Calculated values of the net spin moment per atom and work function are reported here for 14 films that contain nickel. All calculations used PW91 as implemented in SIESTA. The crystal structures had been relaxed beforehand with PBEsol.

```json
[
  {"crystal": "Mn2CoNi(110)", "crystal structure": "P4/mmm", "film": "6.1 Å", "net moment per atom (μB)": 2.103, "work function (eV)": 4.423},
  {"crystal": "MnFeNiPd(110)", "crystal structure": "P4mm", "film": "5.7 Å", "net moment per atom (μB)": 2.003, "work function (eV)": 4.295},
  {"crystal": "FeNi(110)", "crystal structure": "P4/mmm", "film": "10.5 Å", "net moment per atom (μB)": 1.698, "work function (eV)": 4.416},
  {"crystal": "FeCoNi2(110)", "crystal structure": "Pmmm", "film": "8.0 Å", "net moment per atom (μB)": 1.448, "work function (eV)": 4.884},
  {"crystal": "MnNi3(111)", "crystal structure": "Cu3Au type", "film": "6.1 Å", "net moment per atom (μB)": 1.356, "work function (eV)": 4.560},
  {"crystal": "FeNi3(100)", "crystal structure": "Pmmn", "film": "8.0 Å", "net moment per atom (μB)": 1.203, "work function (eV)": 4.934},
  {"crystal": "Co3Ni3Pd2Pt(11-20)", "crystal structure": "–", "film": "8 Å, Pt at the surface", "net moment per atom (μB)": 0.995, "work function (eV)": 4.456},
  {"crystal": "CoNiPt2(110)", "crystal structure": "Pmmm", "film": "6.4 Å", "net moment per atom (μB)": 0.902, "work function (eV)": 5.245},
  {"crystal": "Fe2Ni2AsP(11-20)", "crystal structure": "R-3m", "film": "3.7 Å", "net moment per atom (μB)": 0.722, "work function (eV)": 4.273},
  {"crystal": "NiPd(10-10)", "crystal structure": "R-3m", "film": "4.6 Å", "net moment per atom (μB)": 0.543, "work function (eV)": 4.839},
  {"crystal": "Y4CrNi3(001)", "crystal structure": "–", "film": "11 Å, Cr at the surface", "net moment per atom (μB)": 0.534, "work function (eV)": 2.647},
  {"crystal": "MgNi2O3(10-10)", "crystal structure": "P-3m1", "film": "10.3 Å", "net moment per atom (μB)": 0.480, "work function (eV)": 4.429},
  {"crystal": "NiCu(10-10)", "crystal structure": "R-3m", "film": "4.3 Å", "net moment per atom (μB)": 0.221, "work function (eV)": 4.733},
  {"crystal": "Ni2Cu3(001)", "crystal structure": "C2/m", "film": "5.3 Å", "net moment per atom (μB)": 0.153, "work function (eV)": 4.444}
]
```

Within this set, the work function shows no consistent dependence on the net spin moment per atom.